# Computed data for films with (010) faces that contain oxygen: band gap and ionisation energy

For 9 films with (010) faces that contain oxygen, the table gives the band gap and ionisation energy as calculated with rSCAN in VASP. Structural relaxation was carried out beforehand with PBEsol.

```
crystal,crystal structure,film,band gap (eV),ionisation energy (eV)
CsRbCu2O4(010),Amm2,10.2 Å,0.830,3.78
TiSiN2O(010),Cc,11.6 Å,2.140,5.47
HfO2(010),P2_1/c,10.3 Å,2.194,3.80
TaVO5(010),P2_1/m,5.6 Å,2.346,7.29
Bi2O3(010),P2_1/c,16.2 Å,2.438,5.28
Li2HfO3(010),C2/c,4.5 Å,2.621,5.07
TiO2(010),Pbca,13.8 Å,2.672,8.22
SiGeO4(010),Cmmm,15.3 Å,2.678,8.09
Na2SO4(010),Fddd,9.8 Å,5.173,7.01
```

In general, the ionisation energy is higher for crystals whose band gap is larger. Compared with TiSiN2O(010), Li2HfO3(010) has the larger band gap (2.621 eV against 2.140 eV), yet its ionisation energy is lower, at 5.07 eV against 5.47 eV. The band gap ranges from 0.830 eV for CsRbCu2O4(010) to 5.173 eV for Na2SO4(010).